## Band gap and electron affinity in a set of films with (110) faces

For 7 films with (110) faces, the band gap and electron affinity were calculated with PBEsol using Quantum ESPRESSO, and the results are collected in the table below. Note on method: the structures were relaxed with LDA ahead of, and independently of, the calculations reported here.

```
crystal       crystal structure                    film  band gap (eV)  electron affinity (eV)
InSb(110)                     –  9 Å, Sb at the surface          0.716                   3.849
KNaH2(110)               P4/mmm                  15.4 Å          2.539                   1.095
SiO2(110)                C222_1                  12.9 Å          2.383                   4.442
In2SbAs(110)                  –  9 Å, As at the surface          0.670                   4.068
GaN(110)                      –  8 Å, Ga at the surface          1.621                   4.116
In2SbP(110)                   –   9 Å, P at the surface          0.547                   4.325
TiO2(110)              I4_1/amd                   6.6 Å          2.242                   4.232
```

Of the crystals listed, SiO2(110) has the largest electron affinity, at 4.442 eV, and KNaH2(110) the smallest electron affinity, at 1.095 eV. The band gap and the electron affinity do not appear to be related in any consistent way here.